## Calculated Fermi velocity and density of states near the Fermi level of crystals of space group P-6m2

For 15 crystals of space group P-6m2, the Fermi velocity and density of states near the Fermi level were computed with PBE. The program used was FLEUR MaX-R8.1. The table summarises the results. These calculations start from crystal structures that had been relaxed with r2SCAN. Unlike the other columns, the mean atomic mass does not come from the calculations but from the formula of each crystal.

| crystal | mean atomic mass (u) | mean Fermi velocity (×10⁵ m/s) | DOS within 0.2 eV of the Fermi level (states/eV per atom) |
|---|---|---|---|
| ZnSiN2 | 30 | 5.1 | 0.279 |
| TiMoN2 | 43 | 4.2 | 0.446 |
| TiTaC2 | 63 | 6.0 | 0.293 |
| AlCu2Ag | 65 | 9.2 | 0.358 |
| TaNbC2 | 74 | 5.9 | 0.457 |
| ZrWC2 | 75 | 5.0 | 0.174 |
| HfMoN2 | 76 | 4.5 | 0.427 |
| Cd2AsCl | 84 | 3.8 | 0.272 |
| Cd2AsBr | 95 | 4.2 | 0.239 |
| HfWN2 | 98 | 2.9 | 0.249 |
| CuPd2Sn | 99 | 6.3 | 0.408 |
| ZrWGe2 | 105 | 3.7 | 0.887 |
| Cd2AsI | 107 | 4.7 | 0.227 |
| AuPd2Sn | 132 | 6.6 | 0.332 |
| Ag2AuSn | 133 | 11.5 | 0.293 |

The density of states near the Fermi level ranges from 0.174 states/eV per atom for ZrWC2 to 0.887 states/eV per atom for ZrWGe2. For the crystals listed, density of states near the Fermi level and Fermi velocity appear to be unrelated. The series Cd2AsCl 0.272 states/eV per atom, Cd2AsBr 0.239 states/eV per atom, Cd2AsI 0.227 states/eV per atom is instructive. Only one element changes, moving down a group of the periodic table, and the density of states near the Fermi level falls at every step.